Table of band gaps for crystals of two elements

I calculated the band gaps for 8 crystals of two elements with r2SCAN+D4, using the unnamed code, and list the results below. The mean atomic mass column comes from the formula alone, not from the calculations.

```
crystal  structure  band gap (eV)  mean atomic mass (u)
SnO2      P4_2/mnm            1.8                  50.2
Sb2O3        Fd-3m            3.5                  58.3
VSi2        P6_422            0.0                  35.7
FeBr3          R-3            0.9                  73.9
CrBr2         C2/m            0.8                  70.6
BeI2          Ibam            4.3                  87.6
CoAl     CsCl type            0.0                  43.0
TlF           Pbcm            3.5                 111.7
```

Crystals with a larger band gap mostly have a higher mean atomic mass as well. SnO2 and CrBr2 go against this: SnO2 has the larger band gap of the two (1.8 eV against 0.8 eV), yet its mean atomic mass is lower (50.2 u against 70.6 u). I see the same kind of exception when comparing Sb2O3 with FeBr3. The band gap of Sb2O3 is larger, 3.5 eV against 0.9 eV, yet the mean atomic mass of Sb2O3 is lower, 58.3 u against 73.9 u for FeBr3.